### Crystals of space group I-4m2: calculated shear modulus and volume per atom

The shear modulus and volume per atom of 17 crystals of space group I-4m2 are listed below. They were computed with UPET, using PET-OMat-S.

| crystal | shear modulus (GPa) | volume per atom (Å³) |
|---|---|---|
| Mg5Se3S2 | 16.6 | 25.36 |
| AlGa2As2P | 41.2 | 22.70 |
| Si2PbC3 | 108.2 | 12.80 |
| CaFeCoBi2 | 17.1 | 23.00 |
| GaIn2Sb2As | 22.1 | 32.02 |
| Ge4C | 54.4 | 18.51 |
| AlB2Sb3 | 32.9 | 22.06 |
| CrMoC | 129.4 | 11.40 |
| Zn3SeS2 | 31.3 | 21.30 |
| Ga7SbAs6 | 35.9 | 24.68 |
| TaNb3Si4C8 | 44.1 | 12.47 |
| GdCoAgB2 | 65.4 | 13.02 |
| Cd2HgSe2S | 15.4 | 28.91 |
| Al3Ga2As4N | 44.3 | 20.19 |
| Si5C | 67.1 | 16.65 |
| YSc2InN4 | 112.4 | 12.76 |
| MgZn2SeS2 | 26.0 | 22.29 |

Of all crystals in the table, CrMoC has the highest shear modulus, at 129.4 GPa. The lowest shear modulus belongs to Cd2HgSe2S, at 15.4 GPa. Crystals with a higher shear modulus mostly have a smaller volume per atom. There are exceptions.

Compare Si5C with TaNb3Si4C8. The shear modulus is higher for Si5C (67.1 GPa) than for TaNb3Si4C8 (44.1 GPa). Still, the volume per atom of Si5C is larger, at 16.65 Å³ against 12.47 Å³. The shear modulus averages 80.6 GPa over the 5 crystals that contain carbon. Over the rest it averages 38.4 GPa.